The table below lists the gap between filled and empty levels and maximum atomic spin moment of 10 point defects in crystals that contain oxygen, as calculated with LDA in SIESTA 5.4.2. The geometries were taken from an earlier relaxation with PBE.

| crystal | crystal structure | defect | gap between filled and empty levels (eV) | max. spin moment of an atom (μB) |
|---|---|---|---|---|
| Ti3NiO6 | R3 | Mg-doped, cell of 40 atoms | 0.00 | 0.93 |
| Si2N2O | Cmc2_1 | Cl-doped, cell of 30 atoms | 0.20 | 0.21 |
| TiWBi2O8 | C2 | Bi vacancy (site 1 of 2), cell of 23 atoms | 0.39 | 0.50 |
| MgZnO2 | Cm | 5.56% N | 0.08 | 0.71 |
| HfO2 | P4_2/nmc | Hf vacancy, +1% biaxial strain in the (001) plane, cell of 23 atoms | 0.00 | 0.62 |
| HfSiO4 | I4_1/amd | Sb-doped, cell of 48 atoms | 0.30 | 0.26 |
| BaZrO3 | I4/mcm | Zr vacancy, cell of 29 atoms | 0.00 | 0.48 |
| CsLiSO4 | P6_3 | S vacancy, cell of 27 atoms | 1.63 | 1.45 |
| Mg2SiO4 | spinel | Al-doped, cell of 56 atoms | 0.00 | 0.08 |
| AlInO3 | R3c | Al vacancy, cell of 39 atoms | 0.00 | 0.34 |

No tendency linking the gap between filled and empty levels to the maximum atomic spin moment could be identified from these data.